Calculated band gap and volume per atom of crystals of space group I-42d

Calculated values of band gap and volume per atom are tabulated for 11 crystals of space group I-42d. The method is vdW-DF-C09 and the program SIESTA 5.4.2. The mean atomic mass needs no calculation beyond the formula itself.

| crystal | band gap (eV) | mean atomic mass (u) | volume per atom (Å³) |
|---|---|---|---|
| CdGeAs2 | 0.000 | 84 | 25.7 |
| GaAgTe2 | 0.238 | 108 | 31.0 |
| GaCuTe2 | 0.292 | 97 | 27.8 |
| GaAgSe2 | 0.293 | 84 | 25.3 |
| CdGeP2 | 0.692 | 62 | 22.7 |
| CdGeN2 | 0.704 | 53 | 13.3 |
| AgGaS2 | 1.046 | 60 | 21.5 |
| AlCuSe2 | 1.106 | 62 | 22.0 |
| AlCuTe2 | 1.213 | 86 | 27.8 |
| CaTiN2 | 2.468 | 29 | 13.9 |
| CaGeN2 | 2.590 | 35 | 13.1 |

Crystals with a higher mean atomic mass mostly have a larger volume per atom as well. The tendency does not hold for CdGeN2 and CaTiN2. Although CdGeN2 has the higher mean atomic mass of the two (53 u, 29 u), its volume per atom of 13.3 Å³ is smaller than the 13.9 Å³ of CaTiN2. The volume per atom ranges from 13.1 Å³ for CaGeN2 to 31.0 Å³ for GaAgTe2.